Table of change in volume per atom and distance to the site's neighbours: point defects in crystals that contain silver

Calculated with EAM in LAMMPS 22 Jul 2025: change in volume per atom and distance to the site's neighbours of 15 point defects in crystals that contain silver.

| crystal | crystal structure | defect | change in volume (%) | mean distance to neighbours (Å) |
|---|---|---|---|---|
| Al3Ag | C2/m | Pb-doped, cell of 36 atoms | 2.89 | 3.00 |
| Ag | fcc | 3.7% Au | -0.19 | 2.88 |
| Al4Ag3 | I4/mmm | 16.7% Au | -0.38 | 2.87 |
| ZrCu4Ag | F-43m | W-doped, cell of 24 atoms | -0.82 | 2.87 |
| Ag3Au | P-6m2 | 25% Pt | -1.32 | 2.86 |
| Ta2Cu3Ag | P3m1 | 25% W | 0.44 | 2.82 |
| Al6Ag | C2/m | Cu-doped, cell of 28 atoms | -1.02 | 2.82 |
| AgPt | WC type | 8.33% Ni | -0.78 | 2.77 |
| Co2Ag | CdI2 type | 25% Au | 6.85 | 2.77 |
| NiAgAuPd | Cm | 16.7% Cu | -0.61 | 2.74 |
| Cu4Ag3Pt | Pmm2 | 25% Pd | 2.02 | 2.73 |
| Al3Cu4Ag3 | P3m1 | 6.25% Pt | -0.05 | 2.72 |
| AgPt3 | Cu3Au type | Fe-doped, cell of 32 atoms | -0.94 | 2.71 |
| Cu3Ag | P4/mmm | 4.17% Au, −2% biaxial strain in the (001) plane | 1.05 | 2.70 |
| Co2NiAg | P3m1 | 25% Cu | 0.57 | 2.59 |

Pb-doped Al3Ag has the largest distance to the site's neighbours in the table, 3.00 Å. Co2NiAg with 25% Cu has the smallest, 2.59 Å. Sorting by change in volume per atom does not bring out any clear order in distance to the site's neighbours.